The entries in the table are the outward shift of the neighbours, defect formation energy and maximum shift of a host atom of 14 silicon vacancies, computed with SevenNet-0 in SevenNet.

| crystal | crystal structure | defect | mean outward shift of neighbours (Å) | defect formation energy (eV) | max. shift of a host atom (Å) |
|---|---|---|---|---|---|
| SiO2 | P6_322 | Si vacancy, cell of 35 atoms | 0.010 | 7.75 | 0.2 |
| SnSiO4 | P-42_1m | Si vacancy, cell of 23 atoms | 0.181 | 12.97 | 0.6 |
| Si3Ge3N8 | R-3m | Si vacancy (6-fold site), cell of 27 atoms | 0.112 | 10.34 | 0.1 |
| ZrTiSi4 | F222 | Si vacancy (next to 9 Si, 3 Ti and 2 Zr), cell of 35 atoms | −0.091 | 1.28 | 1.2 |
| Si5GeN8 | Pm | Si vacancy (site 3 of 5), cell of 27 atoms | 0.177 | 10.90 | 0.3 |
| Si2Ge | Imm2 | Si vacancy (next to 2 Ge and 2 Si), cell of 29 atoms | −0.207 | 1.87 | 0.3 |
| Si9Ge | R3m | Si vacancy (site 8 of 9), cell of 29 atoms | −0.175 | 2.24 | 0.2 |
| Co3NiSi8 | Pmmm | Si vacancy (next to 3 Co, 1 Ni and 6 Si), cell of 23 atoms | −0.018 | 1.13 | 0.3 |
| Si2N2O | Cmc2_1 | Si vacancy, cell of 29 atoms | 0.134 | 12.65 | 0.3 |
| Y3Si2F | P-4m2 | Si vacancy, cell of 23 atoms | −0.134 | 0.72 | 0.8 |
| CaMnSi | P4/nmm | Si vacancy, cell of 23 atoms | −0.021 | 2.65 | 0.1 |
| SrSi2 | R-3m | Si vacancy, cell of 35 atoms | 0.145 | 1.93 | 0.2 |
| Ta2Si | I4/mcm | Si vacancy, cell of 23 atoms | −0.013 | 2.87 | 0.1 |
| Si7Ge | P-43m | Si vacancy (next to 1 Ge and 3 Si), cell of 31 atoms | −0.178 | 1.98 | 0.3 |

As a rule, though not always, a crystal with a larger outward shift of the neighbours also has a higher defect formation energy. An exception is found in the Si vacancy in Co3NiSi8 and the Si vacancy in Si9Ge, where the crystal with the larger outward shift of the neighbours, the Si vacancy in Co3NiSi8 (−0.018 Å against −0.175 Å), has the lower defect formation energy, 1.13 eV against 2.24 eV. The highest defect formation energy in the table belongs to the Si vacancy in SnSiO4 (12.97 eV), the lowest to the Si vacancy in Y3Si2F (0.72 eV).

The defects considered here are neutral, and their energies refer to atoms exchanged with the pure elements.